## Films that contain nitrogen: calculated surface energy and mean nearest-neighbour distance

The following table summarizes the surface energy and mean nearest-neighbour distance calculated for 7 films that contain nitrogen, where every calculation used PET-OMat-S in UPET.

```json
[
  {"crystal": "ZnSiN2(100)", "crystal structure": "Pna2_1", "film": "13.1 Å", "surface energy (J/m²)": 1.9, "mean nearest-neighbour distance (Å)": 1.7856},
  {"crystal": "Ga3AlN4(11-20)", "crystal structure": "P3m1", "film": "4.7 Å", "surface energy (J/m²)": 1.9, "mean nearest-neighbour distance (Å)": 1.8701},
  {"crystal": "AlWMo2N4(010)", "crystal structure": "Cm", "film": "6.2 Å", "surface energy (J/m²)": 1.2, "mean nearest-neighbour distance (Å)": 1.9121},
  {"crystal": "TaNbN2(010)", "crystal structure": "Pmm2", "film": "10.3 Å", "surface energy (J/m²)": 2.6, "mean nearest-neighbour distance (Å)": 2.1691},
  {"crystal": "ScN(001)", "crystal structure": "rock salt", "film": "6.7 Å", "surface energy (J/m²)": 1.2, "mean nearest-neighbour distance (Å)": 2.1986},
  {"crystal": "ZrNbCN(110)", "crystal structure": "P4/mmm", "film": "6.9 Å", "surface energy (J/m²)": 1.1, "mean nearest-neighbour distance (Å)": 2.2187},
  {"crystal": "Sr4In2PN(010)", "crystal structure": "Amm2", "film": "9.8 Å", "surface energy (J/m²)": 0.5, "mean nearest-neighbour distance (Å)": 2.7618}
]
```

A lower surface energy is mostly found in crystals whose mean nearest-neighbour distance is larger. Not all pairs follow the trend. For TaNbN2(010), the mean nearest-neighbour distance is larger than for ZnSiN2(100) (2.1691 Å against 1.7856 Å), while the surface energy of TaNbN2(010) (2.6 J/m²) is higher than that of ZnSiN2(100) (1.9 J/m²). While the mean nearest-neighbour distance hardly differs between TaNbN2(010) (2.1691 Å) and ScN(001) (2.1986 Å), the surface energy does, being 2.6 J/m² for the former and 1.2 J/m² for the latter.